# Table of maximum atomic spin moments for crystals that contain manganese

We calculated the maximum atomic spin moments of 11 crystals that contain manganese with PBE, using ABINIT 10.8.3, and collected the results in this table. All geometries were relaxed with PBEsol first, and the values here were calculated on those. Unlike the other columns, the mean atomic mass is simply worked out from each formula.

| crystal | mean atomic mass (u) | max. spin moment of an atom (μB) |
|---|---|---|
| MnInF3 (R3m) | 45.4 | 4.4 |
| MnInCl3 (R3m) | 55.2 | 4.2 |
| MnInBr3 (R3m) | 81.9 | 4.2 |
| Mn2CoO3 (P-3m1) | 36.1 | 4.0 |
| Mn2NiO3 (P-3m1) | 36.1 | 4.0 |
| MnTe (NiAs type) | 91.3 | 3.7 |
| MnFeTe2 (P-3m1) | 91.5 | 3.4 |
| YMn2Sb2 (P-3m1) | 88.5 | 3.4 |
| HfMnB (P-62m) | 81.4 | 1.6 |
| MnInH3 (R3m) | 34.6 | 1.2 |
| MnSi (P2_13) | 41.5 | 1.0 |

The maximum atomic spin moment doesn't follow the mean atomic mass in any obvious pattern across this table.